The table holds 7 films that contain germanium with their mean nearest-neighbour distance and net spin moment per atom, all calculated with PBEsol using GPAW 26.7.0.

| crystal | crystal structure | film | mean nearest-neighbour distance (Å) | net moment per atom (μB) |
|---|---|---|---|---|
| TaVGe4(0001) | – | 9 Å, V at the surface | 2.572 | 0.3 |
| Ga2Fe5Ge3(10-10) | – | 7 Å, Ga at the surface | 2.374 | 0.7 |
| LaFeGe3(100) | I4mm | 6.5 Å | 2.501 | 0.3 |
| CeCu2Ge2(100) | I4/mmm | 6.2 Å | 2.532 | 0.2 |
| BeCoNiGe(110) | F-43m | 5.8 Å | 2.298 | 0.0 |
| Co2Ge(010) | Pnma | 5.7 Å | 2.379 | 0.7 |
| TiVNiGe(100) | Pmn2_1 | 6.3 Å | 2.467 | 0.3 |

TaVGe4(0001) has the largest mean nearest-neighbour distance in the table (2.572 Å), and BeCoNiGe(110) has the smallest mean nearest-neighbour distance (2.298 Å). In these crystals the mean nearest-neighbour distance and the net spin moment per atom look unrelated.